Results for crystals of space group P2/m: volume per atom, net spin moment per atom and formation energy

Calculations with PBEsol in VASP 6.6.1 provided the volume per atom, net spin moment per atom and formation energy of the 12 crystals of space group P2/m collected in the following table. The mean atomic mass given in the table is not a result of the calculations. It follows directly from the chemical formula.

\begin{tabular}{lrrrr}
\hline
crystal & mean atomic mass (u) & volume per atom (Å³) & net moment per atom (μB) & formation energy (eV/atom) \\
\hline
FeCoSb4 & 100.3 & 19.5 & 0.066 & -0.165 \\
CrCoSb4 & 99.7 & 20.4 & 0.311 & -0.050 \\
FePdTe2Se2 & 95.9 & 20.9 & 0.137 & -0.265 \\
CrCoSn2 & 87.1 & 17.6 & 0.591 & 0.026 \\
CoCuAg2 & 84.6 & 13.9 & 0.375 & 0.334 \\
CoRu & 80.0 & 11.8 & 0.220 & 0.163 \\
Fe3Co8Pd & 62.1 & 11.0 & 1.724 & 0.036 \\
HfNb2VN4 & 58.9 & 10.3 & 0.065 & -1.380 \\
Fe5Co2Ni3 & 57.3 & 10.8 & 1.742 & -0.002 \\
FeNi & 57.3 & 10.8 & 1.584 & -0.016 \\
MnCoAs2P2 & 54.3 & 13.8 & 0.138 & -0.417 \\
HfTi2VS8 & 48.5 & 18.3 & 0.070 & -1.175 \\
\hline
\end{tabular}

Of all the entries, Fe5Co2Ni3 shows the largest net spin moment per atom (1.742 μB), while HfNb2VN4 shows the smallest net spin moment per atom (0.065 μB). As a rule, though with some deviations, the crystals whose net spin moment per atom is larger are also those whose formation energy is higher.

One deviation concerns Fe5Co2Ni3 and CoCuAg2. The net spin moment per atom is larger for Fe5Co2Ni3, at 1.742 μB against 0.375 μB, but the formation energy of Fe5Co2Ni3, -0.002 eV/atom, is lower than that of CoCuAg2, 0.334 eV/atom. In the comparison of FeNi with CoRu, the expected relation is again not observed: FeNi shows the larger net spin moment per atom (1.584 μB versus 0.220 μB), and yet its formation energy of -0.016 eV/atom is lower than the value of 0.163 eV/atom for CoRu. Among the crystals in the table, 5 contain iron. Their mean net spin moment per atom is 1.051 μB, compared with 0.253 μB for the remainder. The crystals FeCoSb4 and HfNb2VN4 are almost equal in net spin moment per atom (0.066 μB and 0.065 μB) but distinctly different in formation energy (-0.165 eV/atom and -1.380 eV/atom).